This table gathers the minimum optical phonon frequency and effective electron mass of 7 crystals that contain oxygen, all computed at the PBE+D3 level with SIESTA 5.4.2.

| crystal | structure | min. optical phonon at Γ (cm⁻¹) | electron mass (mₑ) |
|---|---|---|---|
| LiAuO | I4/mmm | 45.03 | 0.594 |
| BaO2 | I4/mmm | 148.99 | 0.563 |
| CsNaH2O2 | Pm | −166.14 | 0.490 |
| KNaH2O2 | Pm | −266.52 | 0.479 |
| Lu2AlGaO6 | R3 | 115.96 | 0.381 |
| LiBiO3 | R-3 | 88.87 | 0.314 |
| LiInO2 | I4_1/amd | 103.38 | 0.285 |

The effective electron mass does not appear to follow the minimum optical phonon frequency in any recognisable way here. The phonon frequencies in the table follow the usual convention, in which an imaginary frequency is written as a negative number. Any such value signals that the structure cannot remain stable in this form.